Here I collect 13 crystals of three elements and give their minimum optical phonon frequency and elastic constant C11, each calculated with SevenNet-l3i5+D3(BJ) using SevenNet 0.13.0.

| crystal | structure | min. optical phonon at Γ (cm⁻¹) | C11 (GPa) |
|---|---|---|---|
| Mg2PCl | R3m | 67 | 90.3 |
| TiSi4C5 | R3m | 68 | 338.9 |
| Li3AgF4 | R-3m | 56 | 122.8 |
| CaPb2I6 | P3m1 | 11 | 23.5 |
| Al2SeS | R3m | 59 | 97.8 |
| AlInO3 | R3m | 175 | 286.4 |
| CsRbCl2 | P4/mmm | 36 | 31.5 |
| Zr3Hf2O10 | R-3m | 65 | 364.3 |
| ScInN2 | P4/mmm | 150 | 341.7 |
| Al4Se3S | P3m1 | 18 | 90.8 |
| TiSiS4 | P-4m2 | 36 | 99.0 |
| Sb2Te2S | R3m | 47 | 78.6 |
| ScAuO2 | R-3m | 101 | 176.7 |

Of all the crystals here, Zr3Hf2O10 has the highest elastic constant C11 (364.3 GPa), while CaPb2I6 has the lowest (23.5 GPa). Crystals with a higher elastic constant C11 mostly have a higher minimum optical phonon frequency as well. The tendency does not hold for Li3AgF4 and Mg2PCl. The elastic constant C11 of Li3AgF4 is 122.8 GPa and that of Mg2PCl is 90.3 GPa, but the minimum optical phonon frequency of Li3AgF4, 56 cm⁻¹, is lower than the 67 cm⁻¹ of Mg2PCl. TiSi4C5 and ScInN2 have nearly the same elastic constant C11, 338.9 GPa and 341.7 GPa, but clearly different minimum optical phonon frequencies: 68 cm⁻¹ and 150 cm⁻¹. The 3 crystals that contain oxygen have a mean elastic constant C11 of 275.8 GPa, the others one of 131.5 GPa.